PBEsol calculations in VASP gave the density of states near the Fermi level and entropy at 298 K listed here for 13 crystals that contain copper. The mean atomic mass is not a calculated result but follows from the formula.

```
crystal                DOS within 0.2 eV of the Fermi level (states/eV per atom)  entropy at 298 K (J/(K·mol of atoms))  mean atomic mass (u)
Ca2CuO3 (Immm)                                                               0.1                                  21.49                    32
Li2CuAs (P6_3/mmc)                                                           0.1                                  27.60                    38
CuGeP2 (I-42d)                                                               0.5                                  28.17                    50
AlCu3 (Cu3Au type)                                                           0.3                                  30.49                    54
TiGaCu2 (Heusler)                                                            0.4                                  33.73                    61
Al3Cu2Ir (P4/mmm)                                                            0.3                                  29.69                    67
LuCu2Si2 (I4/mmm)                                                            0.2                                  29.39                    72
SrCu2Ge2 (I4/mmm)                                                            0.3                                  37.40                    72
NiCu2Ag (P4/mmm)                                                             0.5                                  33.55                    73
ScCuSn (half-Heusler)                                                        0.2                                  32.32                    76
Cu3Sn (Cu3Au type)                                                           0.3                                  38.45                    77
Al2CuPt (P2/m)                                                               0.3                                  31.47                    78
LaCu2 (P6/mmm)                                                               0.6                                  42.26                    89
```

Of all entries, LaCu2 has the highest entropy at 298 K (42.26 J/(K·mol of atoms)) and Ca2CuO3 the lowest entropy at 298 K (21.49 J/(K·mol of atoms)). A higher entropy at 298 K tends to go with a higher mean atomic mass. SrCu2Ge2 goes against this: its entropy at 298 K is higher than that of Al2CuPt (37.40 J/(K·mol of atoms) against 31.47 J/(K·mol of atoms)), yet its mean atomic mass is lower (72 u against 78 u). TiGaCu2 also deviates. Its entropy at 298 K of 33.73 J/(K·mol of atoms) is higher than the 29.39 J/(K·mol of atoms) of LuCu2Si2, but its mean atomic mass of 61 u is lower than the 72 u of LuCu2Si2.